Minimum direct gap, ionisation energy and electron affinity for a set of films that contain germanium

The following table collects the calculated minimum direct gap, ionisation energy and electron affinity of 9 films that contain germanium. The calculations were carried out in GPAW 26.7.0 at the PBE level.

```
crystal       crystal structure                    film  minimum direct gap (eV)  ionisation energy (eV)  electron affinity (eV)
GeSiC2(110)               I-42d         9.5 Å, H-capped                     2.17                     4.8                    2.65
Si2Ge(001)                 C2/m        19.2 Å, H-capped                     0.84                     4.5                    3.71
Ge2Sn(11-20)               P3m1         6.4 Å, H-capped                     1.09                     4.7                    3.78
SiGeSn2(110)               Imm2         8.3 Å, H-capped                     1.10                     4.9                    3.81
ZrGeO4(001)                   –  11 Å, O at the surface                     3.66                     7.5                    3.88
Ag2GeS3(010)             Cmc2_1                   3.5 Å                     1.44                     5.4                    3.98
Si2GeC(110)              Pmc2_1                  12.0 Å                     0.95                     4.9                    4.08
SiGeO4(001)              P2_1/c                   7.0 Å                     2.92                     7.2                    4.27
GeSnO4(001)              P2_1/c                  10.3 Å                     1.05                     7.2                    6.16
```

A higher ionisation energy goes, as a rule, with a larger electron affinity. Of ZrGeO4(001) and Si2GeC(110), it is ZrGeO4(001) that has the higher ionisation energy (7.5 eV, against 4.9 eV for Si2GeC(110)). Its electron affinity, however, is smaller: 3.88 eV against 4.08 eV.